Crystals of four elements compared by mean nearest-neighbour distance, maximum zone-centre phonon frequency without LO shift, density of states near the Fermi level and elastic constant C44

For 9 crystals of four elements, we calculated the mean nearest-neighbour distance, maximum zone-centre phonon frequency without LO shift, density of states near the Fermi level and elastic constant C44 with PBE, using SIESTA, and collect the results here.

```
crystal	structure	mean nearest-neighbour distance (Å)	max. phonon at Γ, no LO shift (cm⁻¹)	DOS within 0.2 eV of the Fermi level (states/eV per atom)	C44 (GPa)
Cr2FeRuN	P4/mmm	2.037	684.1	1.242	143.7
Na4Mg2CS2	P4/mmm	2.610	383.2	0.397	16.8
CaLiAlAg	F-43m	2.974	306.2	0.571	12.9
NbAlCoRu	P4mm	2.615	369.9	0.744	74.1
Ca4Li2CdAg	R-3m	3.270	262.9	0.909	12.4
LiMgAuSn	F-43m	2.908	334.6	0.188	42.9
PdPtBiSb	P3m1	2.802	168.6	0.561	34.0
LiMgPdSn	F-43m	2.834	359.9	0.276	63.6
Ca4Li2CdHg	R-3m	3.257	266.8	0.862	13.4
```

Of all entries, Cr2FeRuN has the highest elastic constant C44, at 143.7 GPa, and Ca4Li2CdAg the lowest, at 12.4 GPa. Across the table, elastic constant C44 and mean nearest-neighbour distance mostly move in opposite directions, a higher elastic constant C44 usually meaning a smaller mean nearest-neighbour distance.

Compare LiMgPdSn and Na4Mg2CS2: LiMgPdSn has the higher elastic constant C44, 63.6 GPa against 16.8 GPa, yet its mean nearest-neighbour distance of 2.834 Å is larger than the 2.610 Å found for Na4Mg2CS2. Taken as a group, the 3 crystals that contain calcium have a mean elastic constant C44 of 12.9 GPa, while the others have one of 62.5 GPa. Some of these crystals exist only on paper, and calculations like these cannot tell which ones can be made.